Below are the defect formation energy, outward shift of the neighbours and maximum shift of a host atom of 16 oxygen vacancies in crystals that contain oxygen. All values come from calculations with MACE-MPA-0 in MACE 0.3.16.

| crystal | crystal structure | defect | defect formation energy (eV) | mean outward shift of neighbours (Å) | max. shift of a host atom (Å) |
|---|---|---|---|---|---|
| Ba2LaCu3O7 | Pmmm | O vacancy (site 2 of 4), cell of 25 atoms | 1.2 | 0.1 | 0.189 |
| Si3GeO8 | Cmmm | O vacancy (site 3 of 3), cell of 23 atoms | 5.2 | -0.2 | 0.726 |
| Al3InO6 | R3 | O vacancy (4-fold site), cell of 39 atoms | 5.5 | 0.0 | 0.549 |
| GeSn3O8 | Pmmm | O vacancy (site 1 of 4), cell of 23 atoms | 4.3 | 0.0 | 0.206 |
| Ag5SnPbO6 | P312 | O vacancy, cell of 25 atoms | 1.9 | -0.1 | 0.346 |
| Si2N2O | Cmc2_1 | O vacancy, cell of 39 atoms | 6.1 | -0.2 | 0.244 |
| Sr2NbRuO6 | I4/m | O vacancy (6-fold site), cell of 29 atoms | 4.6 | 0.0 | 0.147 |
| Mg2GeSnO6 | R3 | O vacancy (site 2 of 2), cell of 39 atoms | 4.9 | 0.1 | 0.203 |
| AlGa2InO6 | Cm | O vacancy (next to 1 Al, 2 Ga and 1 In), cell of 29 atoms | 4.2 | 0.0 | 0.495 |
| PdSeO3 | – | O vacancy (3-fold site), sheet, cell of 19 atoms | 2.4 | -0.3 | 0.472 |
| Ba2ZrSnO6 | I4/m | O vacancy (site 2 of 2), cell of 29 atoms | 4.5 | 0.0 | 0.355 |
| Al2O3 | R3m | O vacancy (site 2 of 3), cell of 34 atoms | 7.4 | -0.1 | 0.742 |
| TaCuO3 | Cmcm | O vacancy (3-fold site), cell of 29 atoms | 4.2 | -0.7 | 1.435 |
| LiO | P6_3/mmc | O vacancy, cell of 31 atoms | 1.0 | -0.1 | 0.201 |
| Ba3Zr2O7 | I4/mmm | O vacancy (site 3 of 3), cell of 23 atoms | 6.0 | 0.1 | 0.114 |
| LaYAl2O6 | Imm2 | O vacancy (site 2 of 3), cell of 59 atoms | 5.7 | 0.2 | 0.185 |

Between the defect formation energy and the outward shift of the neighbours, no clear relation can be seen in these results. Among these crystals, the O vacancy in Al2O3 has the highest defect formation energy, at 7.4 eV, while the O vacancy in LiO has the lowest, at 1.0 eV.

For the defects, which are neutral, the energies assume that atoms are exchanged with the pure elements.